Point defects in crystals that contain sulfur: change in volume per atom and distance to the site's neighbours

The table below lists the change in volume per atom and distance to the site's neighbours of 15 point defects in crystals that contain sulfur. All values were calculated with MACE-MPA-0 in MACE.

```
crystal       crystal structure                                                             defect  change in volume (%)  mean distance to neighbours (Å)
CdCu2GeS4                Pmn2_1                                         Br-doped, cell of 32 atoms                  2.11                           2.7593
Zr2CS                  P6_3/mmc                                                           12.5% Cl                  0.45                           2.7660
Cu2ZnSnS4                   I-4  Pd-doped, +2% biaxial strain in the (001) plane, cell of 32 atoms                  0.74                           2.4194
Hf2SN2                    P-3m1                                         Ti-doped, cell of 30 atoms                 −0.93                           1.9985
Ga2S3                        Cc                                         Br-doped, cell of 30 atoms                  0.68                           2.4963
ZnS                      P6_3mc                                                             25% Al                  0.71                           2.3739
Ta3S5                        P1                                                             10% Cl                 −0.30                           2.5417
Ga2CS                      P3m1                     25% Cd, +2% biaxial strain in the (0001) plane                  4.01                           2.2315
Zn4SeS3                      Pm                                                           12.5% Ga                 −0.29                           2.3933
Zn3CdSe2S2                 P3m1                                                           16.7% Al                  0.86                           2.3942
Tl2SnAs2S6                  P-3                                         Pb-doped, cell of 33 atoms                  1.22                           2.7433
Mg3Te2S                    P3m1                                         Cl-doped, cell of 24 atoms                 −3.50                           2.8000
Cd2SeS                     R-3m                                                             25% As                  1.06                           2.8399
Sb4Te4SeS                    P1                                         Bi-doped, cell of 30 atoms                 −0.72                           3.0523
Ag2HgSiSe2S2                 C2                                         Te-doped, cell of 32 atoms                  1.27                           2.5488
```

For this set of crystals, the change in volume per atom does not follow the distance to the site's neighbours in any obvious way.